The maximum zone-centre phonon frequency without LO shift, volume per atom and formation energy of crystals of space group Pm-3m

This section treats 7 crystals of space group Pm-3m. The table gives their maximum zone-centre phonon frequency without LO shift, volume per atom and formation energy, each computed with AM05 in SIESTA 5.4.2.

| crystal | max. phonon at Γ, no LO shift (cm⁻¹) | volume per atom (Å³) | formation energy (eV/atom) |
|---|---|---|---|
| GaCd3N | 378 | 19.02 | 0.42 |
| Zn3GaN | 458 | 13.94 | 0.27 |
| GaCu3N | 531 | 12.12 | 0.23 |
| La4Bi3Sb | 124 | 34.96 | -1.08 |
| Y3InN | 414 | 21.78 | -1.17 |
| Sc3InN | 485 | 17.41 | -1.28 |
| La4SbAs3 | 162 | 30.08 | -1.43 |

- GaCu3N shows the highest maximum zone-centre phonon frequency without LO shift in the table (531 cm⁻¹), while La4Bi3Sb shows the lowest (124 cm⁻¹).
- The table shows a general tendency for the maximum zone-centre phonon frequency without LO shift to drop as the volume per atom grows.
- Compare Y3InN with GaCd3N. The volume per atom of Y3InN is larger (21.78 Å³ against 19.02 Å³), while its maximum zone-centre phonon frequency without LO shift is higher (414 cm⁻¹ against 378 cm⁻¹).
- A mean maximum zone-centre phonon frequency without LO shift of 456 cm⁻¹ characterizes the 3 crystals that contain gallium, compared with 296 cm⁻¹ for the others.